For 8 crystals that contain magnesium, we calculated the formation energy, band gap and density with PBEsol, using GPAW 26.7.0. The results are collected in the table below. We include the mean atomic mass for reference. It is obtained from the formula, not computed.

```
crystal        structure  formation energy (eV/atom)  mean atomic mass (u)  band gap (eV)  density (g/cm³)
CaMgSi              Pnma                      -0.463                  30.8            0.0              2.3
Mg3HgTeS3             Cm                      -0.996                  62.2            1.0              4.1
MgZn2O3               R3                      -1.863                  33.8            1.4              4.7
Mg2HfTiO6           P4mm                      -2.819                  37.1            2.7              4.8
MgAg2SiTe4           I-4                      -0.225                  97.3            0.8              5.3
MgZnSn      half-Heusler                      -0.124                  69.5            0.0              5.4
MgZnHg2S4           Pmm2                      -0.657                  77.4            0.6              5.6
MgZnSn2O4           Cmmm                      -1.240                  48.9            0.0              6.0
```

Splitting the table, we find a mean band gap of 1.4 eV for the 3 crystals that contain oxygen and of 0.5 eV for all others. Crystals with a larger band gap mostly show a lower formation energy, although not every pair need follow this. One exception is given by MgAg2SiTe4 and MgZnSn2O4: the band gap is larger for MgAg2SiTe4 (0.8 eV) than for MgZnSn2O4 (0.0 eV), while the formation energy is higher for MgAg2SiTe4 (-0.225 eV/atom) than for MgZnSn2O4 (-1.240 eV/atom).